### Table of density, mean nearest-neighbour distance and density of states near the Fermi level for crystals that contain iridium

The following table gives density, mean nearest-neighbour distance and density of states near the Fermi level for 12 crystals that contain iridium. The values were obtained with PBEsol, as implemented in the unnamed code. Only the chemical formula is needed for the mean atomic mass, so it is not a result of the calculations.

```
crystal     structure  mean atomic mass (u)  density (g/cm³)  mean nearest-neighbour distance (Å)  DOS within 0.2 eV of the Fermi level (states/eV per atom)
AlIr7          I4/mmm                171.57           20.340                               2.6898                                                        0.8
CuIr2W         P4/mmm                157.96           18.983                               2.6443                                                        0.8
CoRhIr2          C2/m                136.57           17.264                               2.6117                                                        1.1
IrWGe2        Heusler                130.33           14.980                               2.6575                                                        0.6
CoIrMo           Imma                115.70           14.314                               2.5136                                                        1.3
CuIrMo2          P4mm                111.92           13.125                               2.6219                                                        1.2
TiIrSi2        Pmn2_1                 74.06            8.878                               2.4964                                                        0.5
IrWO4            Cmmm                 73.34           11.167                               1.9652                                                        0.3
Co2PdIrSi4         Pm                 66.11            8.544                               2.3085                                                        0.3
Ni3IrSi3Ge         Pm                 65.65            8.519                               2.3157                                                        0.3
Al4CuIr          I422                 60.62            6.713                               2.5444                                                        0.4
Co2NiIrSi4         Pm                 60.14            8.258                               2.2815                                                        0.4
```

Averaged over the 4 crystals that contain silicon, the density of states near the Fermi level is 0.4 states/eV per atom, compared with 0.8 states/eV per atom for the rest. In general, the density of states near the Fermi level is higher where the mean atomic mass is higher. The tendency fails for AlIr7 and CoIrMo. Although AlIr7 has the higher mean atomic mass, 171.57 u against 115.70 u, its density of states near the Fermi level of 0.8 states/eV per atom is lower than the 1.3 states/eV per atom of CoIrMo. The comparison of CuIr2W with CuIrMo2 likewise departs from the trend: with a higher mean atomic mass of 157.96 u against 111.92 u, CuIr2W still has a lower density of states near the Fermi level, 0.8 states/eV per atom compared with 1.2 states/eV per atom. Some of these crystals exist only on paper, and calculations of this kind do not show which of them can be made.